Below are 10 crystals of three elements. Their density and mean nearest-neighbour distance come from LDA calculations carried out in SIESTA. The mean atomic mass is not a result of the calculations. It follows from the formula.

| crystal | structure | mean atomic mass (u) | density (g/cm³) | mean nearest-neighbour distance (Å) |
|---|---|---|---|---|
| CoNiW2 | Pmmm | 121.33 | 16.02 | 2.5993 |
| WMo3C4 | P6_3/mmc | 64.97 | 10.60 | 2.1823 |
| Cd3HgO4 | Pm-3m | 75.23 | 9.72 | 2.3426 |
| HfSO | P2_13 | 75.52 | 8.61 | 2.2135 |
| NiSnSb | Pmn2_1 | 99.72 | 8.30 | 2.5242 |
| TaMoSe4 | Cm | 98.80 | 8.20 | 2.5477 |
| TiMoTe4 | P2_1/m | 109.04 | 7.26 | 2.7204 |
| CaZn2Sb2 | P-3m1 | 82.87 | 5.73 | 2.7612 |
| CaSnO2 | P4mm | 47.70 | 4.77 | 2.1999 |
| Si3Ge3Sn2 | Cm | 67.45 | 4.63 | 2.4636 |

A higher mean atomic mass tends to go with a larger mean nearest-neighbour distance in this table. CoNiW2 and CaZn2Sb2 go against this tendency: CoNiW2 has the higher mean atomic mass (121.33 u against 82.87 u), yet its mean nearest-neighbour distance, 2.5993 Å, is smaller than that of CaZn2Sb2, 2.7612 Å. HfSO and Si3Ge3Sn2 also do not follow the rule. Judged by mean atomic mass, HfSO ranks above Si3Ge3Sn2 (75.52 u against 67.45 u), whereas its mean nearest-neighbour distance is smaller than that of Si3Ge3Sn2, at 2.2135 Å compared with 2.4636 Å. The largest mean nearest-neighbour distance belongs to CaZn2Sb2, at 2.7612 Å. The smallest belongs to WMo3C4, at 2.1823 Å.